# Calculated Poisson's ratio and elastic constant C33 for a set of crystals that contain gallium

Tabulated are calculated Poisson's ratio and elastic constant C33 (PET-OMAD-S+D3(BJ), UPET 0.3.1) for 10 crystals that contain gallium. Mean atomic masses derive from the chemical formulas, not from the calculations.

| crystal | mean atomic mass (u) | Poisson's ratio | C33 (GPa) |
|---|---|---|---|
| AlGa2Sb3 (I-4m2) | 88.6 | 0.28 | 77.85 |
| GaAlSb2 (I-42d) | 85.1 | 0.28 | 79.44 |
| AlGa2As3 (I-4m2) | 65.2 | 0.28 | 102.13 |
| Ga2AsP (P-4m2) | 61.3 | 0.28 | 111.32 |
| AlGaIn4As6 (P3m1) | 83.8 | 0.31 | 123.60 |
| AlGa2P3 (I-4m2) | 43.2 | 0.28 | 124.19 |
| GaWBiO6 (P312) | 62.1 | 0.31 | 158.15 |
| Ga2AsP (P3m1) | 61.3 | 0.28 | 164.60 |
| AlGaIn4N6 (P3m1) | 53.3 | 0.33 | 283.47 |
| Y2Al2Ga3N7 (R3m) | 38.5 | 0.27 | 459.46 |

- Among these crystals, Y2Al2Ga3N7 shows the highest elastic constant C33 and AlGa2Sb3 the lowest, with 459.46 GPa and 77.85 GPa.
- A higher mean atomic mass tends to go with a lower elastic constant C33.
- The trend does not hold for Ga2AsP (P3m1) and AlGa2P3: with a higher mean atomic mass (61.3 u against 43.2 u), Ga2AsP (P3m1) has a higher elastic constant C33 (164.60 GPa against 124.19 GPa).
- Replacing one element by its heavier group neighbours lowers the elastic constant C33 each time: AlGa2P3 124.19 GPa, AlGa2As3 102.13 GPa, AlGa2Sb3 77.85 GPa.